### Table of band gaps for crystals of space group R3m

Below you'll find 6 crystals of space group R3m with their band gaps. These are calculated values. The method was PBE0+D3(BJ), run in the unnamed plane-wave code. The geometries come from an earlier relaxation with PBE. That is not the method behind the values here. Unlike the other columns, the mean atomic mass is fixed by the formula.

<table>
<tr><th>crystal</th><th>mean atomic mass (u)</th><th>band gap (eV)</th></tr>
<tr><td>Ga3InSb4</td><td>101</td><td>0.63</td></tr>
<tr><td>Ga3InAs4</td><td>78</td><td>1.05</td></tr>
<tr><td>Cd5SeS4</td><td>77</td><td>2.26</td></tr>
<tr><td>Zn5SeS4</td><td>53</td><td>3.26</td></tr>
<tr><td>Al7As6P</td><td>48</td><td>2.76</td></tr>
<tr><td>Mg5SeS4</td><td>33</td><td>4.31</td></tr>
</table>

Mean atomic mass and band gap mostly move in opposite directions. Where the mean atomic mass is higher, the band gap is usually smaller. Compare Zn5SeS4 with Al7As6P. Zn5SeS4 has the higher mean atomic mass of the two, 53 u against 48 u. Its band gap is still larger, 3.26 eV against 2.76 eV. For band gap, Mg5SeS4 is at the top with 4.31 eV. Ga3InSb4 is at the bottom with 0.63 eV. The 3 crystals that contain sulfur have a mean band gap of 3.28 eV. The others average 1.48 eV.